Gap between filled and empty levels, change in volume per atom and distance to the site's neighbours for a set of germanium-doped crystals that contain silicon

Calculated values of the gap between filled and empty levels, change in volume per atom and distance to the site's neighbours follow for 9 germanium-doped crystals that contain silicon. The method is PBEsol, and the program is VASP.

```
crystal      crystal structure                      defect  gap between filled and empty levels (eV)  change in volume (%)  mean distance to neighbours (Å)
Zn2SiO4                  I-42d  Ge-doped, cell of 28 atoms                                     2.459                 1.545                             1.77
TiSiN2O                     Cc  Ge-doped, cell of 30 atoms                                     2.509                 1.423                             1.81
Zn2SiSnO6               P2_1/c  Ge-doped, cell of 40 atoms                                     1.957                 1.419                             1.89
ScTaSi2O8                I-4m2  Ge-doped, cell of 36 atoms                                     3.644                 1.370                             1.73
ZrTiPt2Si2              Pmn2_1  Ge-doped, cell of 24 atoms                                     0.000                 0.653                             2.64
ZnCuAgSiTe4                I-4  Ge-doped, cell of 32 atoms                                     0.000                 0.643                             2.64
Si3Sn                    P-3m1  Ge-doped, cell of 32 atoms                                     0.000                 0.430                             2.45
NaSi                      C2/c  Ge-doped, cell of 32 atoms                                     1.057                 0.139                             2.49
SrGaSiH                   P3m1  Ge-doped, cell of 36 atoms                                     0.000                 0.070                             1.73
```

Of the crystals in the table, 4 contain oxygen. Their mean gap between filled and empty levels is 2.642 eV, against 0.211 eV for the remaining ones. In most cases, a crystal whose gap between filled and empty levels is larger also has a larger change in volume per atom. Ge-doped NaSi and Ge-doped ZrTiPt2Si2 run against this tendency. Ge-doped NaSi has the larger gap between filled and empty levels, 1.057 eV against 0.000 eV, but its change in volume per atom, 0.139 %, is smaller than the 0.653 % of Ge-doped ZrTiPt2Si2.